**Crystals of two elements: calculated formation energy and minimum direct gap**

The table below lists the formation energy and minimum direct gap of 16 crystals of two elements, all of which were calculated with rSCAN in VASP.

```
crystal            formation energy (eV/atom)  minimum direct gap (eV)
MgO (P6_3/mmc)                          -3.00                     4.12
SiO2 (Ima2)                             -3.06                     6.67
MgSe (NiAs type)                        -1.45                     3.20
TiO2 (P4_2/mnm)                         -3.38                     2.19
Al2O3 (R-3c)                            -3.40                     7.20
BaS (rock salt)                         -2.41                     2.63
Hf3N4 (Fd-3m)                           -1.98                     1.48
SiGe (Imm2)                              0.02                     0.64
GeTe (R3m)                              -0.03                     0.88
BaSe (rock salt)                        -2.36                     2.56
MgSe (wurtzite)                         -1.48                     3.30
MgO (zinc blende)                       -2.91                     4.36
TiO2 (Pnma)                             -3.31                     3.69
Li3As (P6_3/mmc)                        -0.83                     2.29
Al2O3 (R3m)                             -3.29                     5.10
ScN (P6_3/mmc)                          -2.10                     1.54
```

Within the table, Al2O3 (R-3c) has the largest minimum direct gap, at 7.20 eV, while SiGe has the smallest, at 0.64 eV. A general tendency emerges from the data, in that a lower formation energy is usually found in crystals with a larger minimum direct gap. Not all crystals follow the trend, as MgSe (wurtzite) and TiO2 (P4_2/mnm) show. The minimum direct gap is larger for MgSe (wurtzite) (3.30 eV versus 2.19 eV), but the formation energy of MgSe (wurtzite), -1.48 eV/atom, is higher than that of TiO2 (P4_2/mnm), -3.38 eV/atom. Averaged over the 7 crystals that contain oxygen, the minimum direct gap comes to 4.76 eV, compared with 2.06 eV for the others.